### Films that contain gallium: calculated electron affinity, ionisation energy and band gap

For 6 films that contain gallium, the electron affinity, ionisation energy and band gap were calculated with WC using SIESTA 5.4.2, and the values are given below. Prior to these calculations, all structures were relaxed with LDA.

```
crystal          crystal structure                    film  electron affinity (eV)  ionisation energy (eV)  band gap (eV)
GaAs(110)                     Pa-3                   9.7 Å                   4.185                    4.63          0.443
GaInSbAs(11-20)                R3m                   8.5 Å                   3.812                    4.68          0.871
AlGa2P3(11-20)                P3m1                   7.7 Å                   4.171                    5.33          1.163
Ga3B2N5(110)                     –   8 Å, B at the surface                   4.690                    5.97          1.280
Al2Ga3N5(110)                    –  8 Å, Al at the surface                   3.605                    5.28          1.679
GaN(110)                         –  8 Å, Ga at the surface                   3.952                    5.64          1.688
```

- A tendency is seen for the ionisation energy to rise with the band gap: a larger band gap mostly goes with a higher ionisation energy.
- One exception is given by Al2Ga3N5(110), whose band gap (1.679 eV) is larger than that of AlGa2P3(11-20) (1.163 eV) while its ionisation energy (5.28 eV) is lower than that of AlGa2P3(11-20) (5.33 eV).
- For Ga3B2N5(110) an ionisation energy of 5.97 eV was obtained, the highest in the set, and for GaAs(110) one of 4.63 eV, the lowest.